The table below lists the band gap, effective hole mass and effective electron mass of 15 crystals of four elements, all calculated with mBJ in VASP 6.6.1. These calculations start from structures that had already been relaxed with PBEsol.

```
crystal             band gap (eV)  hole mass (mₑ)  electron mass (mₑ)
NaSn2BiO6 (R3)              2.899             2.0               0.764
HfGeSn2O8 (P2/m)            3.344             1.9               0.347
SiGe2SnO8 (Pm)              3.462             1.7               0.321
Mg4ZnSnO6 (P2/m)            1.300             1.7               0.599
SrZrAl2O6 (I-42m)           3.881             1.2               1.408
YScGaN3 (P3m1)              1.733             0.9               0.456
Sc2AlInN4 (I-4m2)           2.239             0.7               0.570
Ag2H2SeO (Pm)               1.008             0.7               0.286
Si8GeSnC10 (Pm)             1.835             0.6               0.371
HfSnPb2O6 (P4/mmm)          3.681             0.6               0.352
GaAgSeS (Cc)                1.816             0.6               0.212
Si4GeSn3C8 (R3m)            1.581             0.5               0.345
Al5GaSbAs5 (Pm)             1.508             0.3               0.184
AlIn2AsP2 (Imm2)            1.971             0.3               0.142
Al2GaSb2P (P3m1)            0.799             0.2               0.181
```

The largest effective electron mass in the table belongs to SrZrAl2O6, at 1.408 mₑ, and the smallest effective electron mass to AlIn2AsP2, at 0.142 mₑ. A larger effective electron mass generally goes with a larger effective hole mass here, although individual crystals may not follow it. One pair that goes against it is Sc2AlInN4 and HfGeSn2O8. Although Sc2AlInN4 has the larger effective electron mass, 0.570 mₑ compared with 0.347 mₑ, its effective hole mass of 0.7 mₑ is smaller than the 1.9 mₑ of HfGeSn2O8. Si8GeSnC10 and SiGe2SnO8 break the pattern as well. At 0.371 mₑ, Si8GeSnC10 has the larger effective electron mass of the two, compared with 0.321 mₑ for SiGe2SnO8, and its effective hole mass is nevertheless smaller, at 0.6 mₑ against 1.7 mₑ. A close match in effective electron mass does not guarantee one in effective hole mass. HfGeSn2O8 (0.347 mₑ) and Si4GeSn3C8 (0.345 mₑ) show this, with effective hole masses of 1.9 mₑ and 0.5 mₑ.